The table lists the densities of states near the Fermi level of 9 crystals that contain silicon, calculated with PBE in Quantum ESPRESSO. Structural relaxation was performed with PBEsol before the property calculations. The mean atomic masses listed are formula-based values, not calculation results.

| crystal | DOS within 0.2 eV of the Fermi level (states/eV per atom) | mean atomic mass (u) |
|---|---|---|
| HfSi2Ge2C (P3m1) | 0.40 | 65 |
| Ni4SiGe (P-6m2) | 0.58 | 56 |
| CoNi2PtSi4 (Pm) | 0.27 | 60 |
| ZrTaSi4 (F222) | 0.22 | 64 |
| Ni6SiTe2 (I4mm) | 0.59 | 71 |
| Lu2Sc2Si3 (P-6m2) | 0.75 | 75 |
| LaSi2 (I4/mmm) | 0.48 | 65 |
| CoNiSi2 (P2_1) | 0.40 | 43 |
| SiC (NiAs type) | 0.12 | 20 |

Crystals with a higher density of states near the Fermi level tend to have a higher mean atomic mass. For Ni4SiGe and HfSi2Ge2C the trend does not hold: Ni4SiGe has the higher density of states near the Fermi level (0.58 states/eV per atom, 0.40 states/eV per atom for HfSi2Ge2C), and its mean atomic mass of 56 u is lower than the 65 u of HfSi2Ge2C. Among the listed crystals, density of states near the Fermi level is highest for Lu2Sc2Si3 (0.75 states/eV per atom) and lowest for SiC (0.12 states/eV per atom).